Computed values of volume per atom, density of states near the Fermi level and band gap for crystals of space group P4/mmm

This table holds calculated volume per atom, density of states near the Fermi level and band gap for 16 crystals of space group P4/mmm. I ran the calculations in the unnamed plane-wave code at the r2SCAN+D3(BJ)-ATM level. The column with the mean atomic mass is taken from the formula, not from the calculations.

| crystal | mean atomic mass (u) | volume per atom (Å³) | DOS within 0.2 eV of the Fermi level (states/eV per atom) | band gap (eV) |
|---|---|---|---|---|
| La6MgAl | 111 | 31.707 | 1.232 | 0.00 |
| TiAl2Ag | 52 | 15.915 | 0.483 | 0.00 |
| MgTaPt2 | 149 | 15.697 | 0.361 | 0.00 |
| Ba2NbBiO6 | 67 | 15.693 | 0.120 | 0.00 |
| MgNbPt2 | 127 | 15.690 | 0.366 | 0.00 |
| MgTiPt2 | 116 | 15.320 | 0.366 | 0.00 |
| PdPt | 151 | 14.957 | 1.709 | 0.00 |
| SrAgO2 | 57 | 14.659 | 0.152 | 0.00 |
| Sr2HfNbO6 | 54 | 13.495 | 0.230 | 0.00 |
| BaCaNb2O6 | 46 | 13.180 | 0.240 | 0.00 |
| SrLiO2 | 32 | 13.084 | 0.844 | 0.00 |
| SrCuO2 | 46 | 13.024 | 0.173 | 0.00 |
| Zr3NbN4 | 53 | 11.664 | 0.348 | 0.00 |
| NbMo3N4 | 55 | 10.197 | 0.673 | 0.00 |
| Ti3NbN4 | 37 | 9.770 | 0.406 | 0.00 |
| NbV3N4 | 38 | 9.199 | 0.763 | 0.00 |

The volume per atom tends to grow with the mean atomic mass, with some exceptions. The tendency does not hold for PdPt and TiAl2Ag. The mean atomic mass of PdPt is higher (151 u against 52 u), but its volume per atom (14.957 Å³) is smaller than that of TiAl2Ag (15.915 Å³). Of the crystals listed, La6MgAl has the largest volume per atom (31.707 Å³) and NbV3N4 the smallest volume per atom (9.199 Å³).